Results for crystals of two elements: maximum atomic spin moment and mean nearest-neighbour distance

Below are the maximum atomic spin moment and mean nearest-neighbour distance of 9 crystals of two elements. All values were calculated at the PBEsol level with GPAW.

```
crystal	max. spin moment of an atom (μB)	mean nearest-neighbour distance (Å)
Ni4N (Pm-3m)	0.7	1.99
MnSi (NiAs type)	0.2	2.36
Co3Pd (P-6m2)	1.8	2.46
CoCu (Imma)	1.7	2.49
AlCo (P-3m1)	1.8	2.49
MnZn (CsCl type)	2.7	2.54
ScFe2 (cubic Laves)	1.6	2.57
MnIr (CsCl type)	3.2	2.60
MnTe (I-4m2)	3.9	2.65
```

The largest maximum atomic spin moment in the table belongs to MnTe (3.9 μB), and the smallest to MnSi (0.2 μB). On the whole, the maximum atomic spin moment follows the mean nearest-neighbour distance: where the mean nearest-neighbour distance is larger, the maximum atomic spin moment is usually larger too. This does not hold for ScFe2 and Co3Pd. Although the mean nearest-neighbour distance of ScFe2 is larger (2.57 Å compared with 2.46 Å), its maximum atomic spin moment is smaller (1.6 μB compared with 1.8 μB).